Outward shift of the neighbours, maximum shift of a host atom and defect formation energy of point defects in crystals that contain antimony

GPAW calculations with PBEsol give the outward shift of the neighbours, maximum shift of a host atom and defect formation energy of the 11 point defects in crystals that contain antimony listed here.

| crystal | crystal structure | defect | mean outward shift of neighbours (Å) | max. shift of a host atom (Å) | defect formation energy (eV) |
|---|---|---|---|---|---|
| Al2SbP | P-4m2 | P vacancy, cell of 31 atoms | -0.272 | 0.5 | 3.525 |
| LaPtSb | half-Heusler | Sb vacancy, cell of 23 atoms | 0.165 | 0.2 | 3.102 |
| Al2SbAs | P-4m2 | Sb vacancy, cell of 31 atoms | -0.468 | 0.7 | 2.779 |
| Ga4SbAs3 | P-43m | Ga vacancy, cell of 31 atoms | -0.342 | 0.7 | 2.633 |
| BiSbTeSe2 | – | Te vacancy (next to 4 Bi and 2 Sb), sheet, cell of 19 atoms | -0.144 | 0.3 | 1.730 |
| BiSbSe3 | – | Bi-on-Se antisite (next to 3 Bi), sheet, cell of 35 atoms | -0.051 | 0.1 | 1.464 |
| ScBiSb2Te6 | – | Te vacancy (site 2 of 6), sheet, cell of 19 atoms | -0.093 | 0.2 | 1.438 |
| BiSbTe2Se | – | Te vacancy (site 3 of 4), sheet, cell of 19 atoms | -0.098 | 0.3 | 1.407 |
| Ga3Sb2As | P3m1 | Ga-on-As antisite, cell of 24 atoms | -0.049 | 0.1 | 1.365 |
| InSbTe2Se | – | Te vacancy (next to 3 Sb), sheet, cell of 34 atoms | -0.091 | 0.2 | 1.338 |
| SbAsTe2S | – | S vacancy, sheet, cell of 34 atoms | -0.004 | 0.2 | 1.162 |

Among these crystals, the Sb vacancy in LaPtSb shows the largest outward shift of the neighbours and the Sb vacancy in Al2SbAs the smallest, with 0.165 Å and -0.468 Å. A larger maximum shift of a host atom tends to go with a smaller outward shift of the neighbours. Compared with the Bi-on-Se antisite in BiSbSe3, the Sb vacancy in LaPtSb has a larger maximum shift of a host atom, 0.2 Å against 0.1 Å, but a larger outward shift of the neighbours, 0.165 Å against -0.051 Å. Only neutral defects are considered, with atoms exchanged with the pure elements.